### Table of mean nearest-neighbour distance and surface energy: films that contain gold

For 14 films that contain gold, unnamed-code calculations at the r2SCAN level give the mean nearest-neighbour distance and surface energy shown below.

| crystal | crystal structure | film | mean nearest-neighbour distance (Å) | surface energy (J/m²) |
|---|---|---|---|---|
| Al3Ni2Au3(110) | P4mm | 6.9 Å | 2.542 | 1.0 |
| Zn5Au(10-10) | P-62m | 12.4 Å | 2.616 | 1.0 |
| ZnGaAu(10-10) | P-62m | 18.8 Å | 2.637 | 0.9 |
| AuPd2Te6(10-10) | P-31m | 12.3 Å | 2.647 | 0.6 |
| CuAuSn(100) | I4/mmm | 6.1 Å | 2.655 | 0.9 |
| AuSnSb(001) | P2_13 | 13.3 Å | 2.690 | 0.4 |
| Au9HgSn2(100) | C2 | 8.7 Å | 2.721 | 0.5 |
| AlAu2(001) | I4/mmm | 13.1 Å | 2.725 | 1.3 |
| AgAu2Pt3(100) | C2 | 9.3 Å | 2.760 | 1.2 |
| Ag6Au7(10-11) | R-3m | 4.6 Å | 2.760 | 0.9 |
| TiAu4(101) | I4/m | 16.9 Å | 2.761 | 1.5 |
| Au2Pd(001) | I4/mmm | 18.1 Å | 2.803 | 1.2 |
| AuSn4(010) | Ccce | 5.9 Å | 2.829 | 0.4 |
| InAuSn(0001) | R-3m | 7.6 Å | 2.842 | 0.4 |

- Mean nearest-neighbour distance and surface energy are not clearly related in these data.
- Mean nearest-neighbour distance ranges from 2.542 Å for Al3Ni2Au3(110) to 2.842 Å for InAuSn(0001).
- The mean nearest-neighbour distance of Au9HgSn2(100) (2.721 Å) is close to that of AlAu2(001) (2.725 Å). Their surface energies, 0.5 J/m² and 1.3 J/m², are not.